## Calculated volume per atom and density of crystals that contain vanadium

Calculations with PBE in the unnamed code have now been completed for 16 crystals that contain vanadium, and the table presents the resulting volume per atom and density. The mean atomic mass is included for reference. It is obtained from the formula and does not depend on the calculations.

| crystal | structure | volume per atom (Å³) | density (g/cm³) | mean atomic mass (u) |
|---|---|---|---|---|
| VH2 | fluorite | 6.2 | 4.7 | 17.65 |
| V2O3 | R-3c | 9.7 | 5.1 | 29.98 |
| VBe2P3 | P-3m1 | 12.8 | 3.5 | 26.98 |
| V3Si | Pm-3n | 13.0 | 5.8 | 45.23 |
| VSi | CsCl type | 13.1 | 5.0 | 39.51 |
| VAl4N2 | P-3m1 | 13.4 | 3.3 | 26.70 |
| VAsF | P4/nmm | 13.9 | 5.8 | 48.29 |
| VCuSi3 | P4mm | 15.8 | 4.2 | 39.75 |
| VHg2N2 | P-4m2 | 17.5 | 9.1 | 96.03 |
| CsVH3 | P6_3/mmc | 18.6 | 3.3 | 37.38 |
| V4Si | P6/mmm | 19.0 | 4.0 | 46.37 |
| VI | CsCl type | 24.2 | 6.1 | 88.92 |
| Na2V2Te3 | P4/mmm | 28.5 | 4.4 | 75.81 |
| RbVSe3 | P4mm | 28.9 | 4.3 | 74.66 |
| CsV3Ag | Pm-3m | 29.2 | 4.5 | 78.72 |
| CsV2 | Pn-3m | 31.4 | 4.1 | 78.26 |

At the upper end of the range, CsV2 reaches a volume per atom of 31.4 Å³. At the lower end stands VH2, with 6.2 Å³. Where the volume per atom is larger, the mean atomic mass is usually higher too. The comparison of RbVSe3 with VHg2N2 runs against this tendency. Although the volume per atom of RbVSe3 is larger, at 28.9 Å³ compared with 17.5 Å³, its mean atomic mass of 74.66 u is lower than the 96.03 u of VHg2N2.